## Electronic permittivity and mean nearest-neighbour distance of crystals that contain oxygen

The table below lists the electronic permittivity and mean nearest-neighbour distance of 19 crystals that contain oxygen, all of which I calculated with r2SCAN in the unnamed code.

```
crystal          electronic relative permittivity  mean nearest-neighbour distance (Å)
TiSnO3 (P4mm)                                 6.1                               1.9463
SrTiO3 (I4/mcm)                               5.6                               2.0989
BaTiO3 (Amm2)                                 5.3                               2.0637
ZrO2 (P4_2/nmc)                               5.1                               2.0739
ZrHfO4 (Pmmn)                                 4.9                               2.0665
YScNb2O8 (I-4)                                4.8                               1.9410
SnO2 (P4_2/nmc)                               4.8                               2.0186
Ta2O5 (Pmmn)                                  4.7                               1.9021
LiTaO3 (R3c)                                  4.6                               1.9358
HfSnO4 (I4_1/a)                               4.6                               2.0034
In2O3 (R-3c)                                  4.5                               2.1299
Pb4TeSO10 (Cm)                                4.1                               1.8944
MgZn2O3 (P3m1)                                3.7                               1.9702
ScBO3 (R-3c)                                  3.6                               1.5275
LuScB2O6 (R-3)                                3.4                               1.5382
Si2N2O (Cmc2_1)                               3.2                               1.6631
Li3Al2GaO6 (Cm)                               3.0                               1.7772
CaZnC2O6 (R-3)                                2.9                               1.4751
SiO2 (P3_221)                                 2.4                               1.6121
```

On the whole, the electronic permittivity is higher where the mean nearest-neighbour distance is larger. In2O3 has a larger mean nearest-neighbour distance than TiSnO3 (2.1299 Å against 1.9463 Å), yet its electronic permittivity is lower: 4.5 against 6.1. Another case that does not fit is MgZn2O3 compared with Ta2O5. With 1.9702 Å against 1.9021 Å, MgZn2O3 has the larger mean nearest-neighbour distance, and still its electronic permittivity of 3.7 is lower than the 4.7 I obtain for Ta2O5.